## Point defects in crystals that contain palladium and their calculated change in volume per atom, distance to the site's neighbours and density of states near the Fermi level

We consider 13 point defects in crystals that contain palladium. Their change in volume per atom, distance to the site's neighbours and density of states near the Fermi level were calculated at the PBEsol level with the unnamed code and are listed in the table.

| crystal | crystal structure | defect | change in volume (%) | mean distance to neighbours (Å) | DOS within 0.4 eV of the Fermi level (states/eV per atom) |
|---|---|---|---|---|---|
| V2AuPdS4 | P-3m1 | Ta-doped, cell of 32 atoms | 1.76 | 2.3935 | 0.4 |
| MgPd2Pt5 | I4/mmm | In-doped, cell of 32 atoms | 1.01 | 2.7980 | 0.9 |
| Pd2Si | P-62m | 11.1% Ge | 0.68 | 2.6136 | 0.2 |
| V3Pd | Pm-3n | 4.17% Mo | 0.58 | 2.7799 | 1.3 |
| FePdPb4 | I422 | 25% Cu | 0.50 | 2.9270 | 0.7 |
| Pd3P | Pnma | S-doped, cell of 32 atoms | 0.33 | 2.4271 | 0.4 |
| Cd3Pd | Cu3Au type | Pt-doped, cell of 32 atoms | -0.02 | 2.9401 | 0.3 |
| MnPd | CsCl type | Fe-doped, cell of 32 atoms | -0.33 | 2.6210 | 0.7 |
| InPd3 | I4/mmm | Ni-doped, cell of 32 atoms | -0.74 | 2.7672 | 0.6 |
| AlPd | CsCl type | Ni-doped, cell of 32 atoms | -0.95 | 2.5640 | 0.3 |
| Cu4Pd | C2/m | Ni-doped, cell of 30 atoms | -1.27 | 2.5213 | 0.4 |
| Au2PdSn3 | R-3c | 8.33% Ga | -1.43 | 2.6958 | 0.4 |
| MnFeNi3Pd3 | Pmmm | 16.7% Li | -1.54 | 2.6302 | 0.7 |

Sorting the crystals by density of states near the Fermi level does not bring any clear order into their changes in volume per atom.